Computed density and band gap for crystals that contain zinc

We report here the density and band gap of 10 crystals that contain zinc, each calculated with r2SCAN in GPAW 26.7.0.

| crystal | structure | density (g/cm³) | band gap (eV) |
|---|---|---|---|
| MgZn2Se3 | P-3m1 | 5.594 | 0.262 |
| Zn3CdTeS3 | P3m1 | 4.798 | 0.687 |
| ZnInCdCuS4 | I-4 | 4.630 | 0.895 |
| K4ZnBi2 | C222_1 | 3.715 | 0.914 |
| ZnCd2SeS2 | P3m1 | 4.920 | 1.119 |
| CaZn2P2 | P-3m1 | 4.070 | 1.125 |
| ZnCd5Se3S3 | P3m1 | 5.115 | 1.143 |
| Zn2SiGeP4 | Pc | 3.802 | 1.300 |
| Mg3ZnS4 | P4/mmm | 3.198 | 1.533 |
| Mg2Zn2SeS3 | P3m1 | 3.369 | 2.452 |

At 5.594 g/cm³, the density of MgZn2Se3 is the highest in the table. That of Mg3ZnS4, 3.198 g/cm³, is the lowest. There is a clear tendency for the band gap to be smaller in crystals whose density is higher. For ZnCd5Se3S3 and ZnInCdCuS4, the trend does not hold: the density is 5.115 g/cm³ for ZnCd5Se3S3 and 4.630 g/cm³ for ZnInCdCuS4, whereas the band gap is 1.143 eV and 0.895 eV, respectively, so the band gap of ZnCd5Se3S3 is larger. A further exception is CaZn2P2 compared with K4ZnBi2: its density is higher (4.070 g/cm³ against 3.715 g/cm³), yet its band gap is larger (1.125 eV against 0.914 eV). The 4 crystals that contain cadmium have a mean density of 4.866 g/cm³, compared with 3.958 g/cm³ for the rest.